**Crystals that contain niobium with their computed mean nearest-neighbour distance, minimum optical phonon frequency and formation energy**

Here you will find 9 crystals that contain niobium with their mean nearest-neighbour distance, minimum optical phonon frequency and formation energy, each value calculated using PET-OMat-S as implemented in UPET 0.3.1.

```
crystal	mean nearest-neighbour distance (Å)	min. optical phonon at Γ (cm⁻¹)	formation energy (eV/atom)
KNaNbSe2 (P3m1)	2.8403	72	-0.6472
Ti2NbAl5 (Pmm2)	2.7533	161	-0.3998
TiNb2Al9 (C2/m)	2.7071	139	-0.4104
TaNbWSi6 (P2)	2.5669	131	-0.4281
LuNbC2 (R-3m)	2.3017	122	-0.5544
Nb2CN (P4/mmm)	2.2403	-95	-0.7304
Ta2NbMoC4 (R3m)	2.2178	-60	-0.4159
Ti3NbMoN5 (I4mm)	2.1175	-36	-1.2819
NbBC2 (P6_3mc)	1.7865	-128	0.6132
```

As a rough rule in this set, the larger the mean nearest-neighbour distance, the higher the minimum optical phonon frequency, with some pairs breaking the pattern. There are exceptions, KNaNbSe2 among them. Its mean nearest-neighbour distance (2.8403 Å) is larger than that of TiNb2Al9 (2.7071 Å), while its minimum optical phonon frequency (72 cm⁻¹) is lower than that of TiNb2Al9 (139 cm⁻¹).

There is also an exception in Nb2CN relative to Ti3NbMoN5. Its mean nearest-neighbour distance of 2.2403 Å is larger than the 2.1175 Å of Ti3NbMoN5, but its minimum optical phonon frequency of −95 cm⁻¹ is lower than Ti3NbMoN5's −36 cm⁻¹. At 2.8403 Å, KNaNbSe2 tops the table in mean nearest-neighbour distance, while NbBC2 sits at the bottom with 1.7865 Å. A word on the phonon frequencies listed here: any negative number marks an imaginary frequency, which tells us the structure is unstable in this form. Whether a crystal in this list can be made is a separate question that such calculations do not answer, and some exist only on paper.